### Calculated lattice parameters b for crystals of space group Ama2

Below are 7 crystals of space group Ama2. We calculated their lattice parameters b with PET-OMat-S+D3(BJ), using UPET 0.3.1. The mean atomic mass is taken from the formula. It is not a result of the calculations.

\begin{tabular}{lrr}
\hline
crystal & mean atomic mass (u) & b (Å) \\
\hline
Mg2SiSnN4 & 31.43 & 6.65 \\
YAlIn2N4 & 50.19 & 6.93 \\
CdCu2SiTe4 & 97.25 & 8.57 \\
Cu2HgSiTe4 & 108.27 & 8.58 \\
CrO3 & 25.00 & 8.59 \\
Ga2SnO4 & 46.02 & 9.48 \\
SrAlInS4 & 51.09 & 10.32 \\
\hline
\end{tabular}

Knowing the mean atomic mass of a crystal in this table does not help you guess its lattice parameter b. Of all crystals in the table, SrAlInS4 has the largest lattice parameter b (10.32 Å). Mg2SiSnN4 has the smallest lattice parameter b (6.65 Å). The mean atomic mass of YAlIn2N4 is 50.19 u. That of SrAlInS4 is 51.09 u, almost the same. Still, their lattice parameter b values differ clearly: 6.93 Å and 10.32 Å.